### Table of band gaps for crystals with the spinel structure that contain oxygen

Calculations with mBJ in VASP gave the band gaps of the 11 crystals with the spinel structure that contain oxygen shown below. Relaxation of the structures was done separately, with PBEsol, before the present calculations. Mean atomic masses are taken from the formulas, not from the calculations.

```
crystal  mean atomic mass (u)  band gap (eV)
MgIr2O4                  67.5          2.512
In2CdO4                  58.0          3.062
ZnIn2O4                  51.3          3.362
Zn2GeO4                  38.2          3.510
Mg2SnO4                  33.0          3.818
Mg2TiO4                  22.9          5.384
MgGa2O4                  32.5          5.487
Mg2GeO4                  26.5          5.504
ZnAl2O4                  26.2          5.837
Mg2SiO4                  20.1          6.920
MgAl2O4                  20.3          7.408
```

Of all entries, MgAl2O4 has the largest band gap, at 7.408 eV. MgIr2O4 has the smallest, at 2.512 eV. Where the band gap is larger, the mean atomic mass is mostly lower. Mg2GeO4 and Mg2TiO4 depart from this. Mg2GeO4 has the larger band gap (5.504 eV against 5.384 eV), yet its mean atomic mass is higher (26.5 u against 22.9 u). In the series Mg2SiO4 6.920 eV, Mg2GeO4 5.504 eV, Mg2SnO4 3.818 eV, only one element changes, moving down its group, and the band gap decreases each time.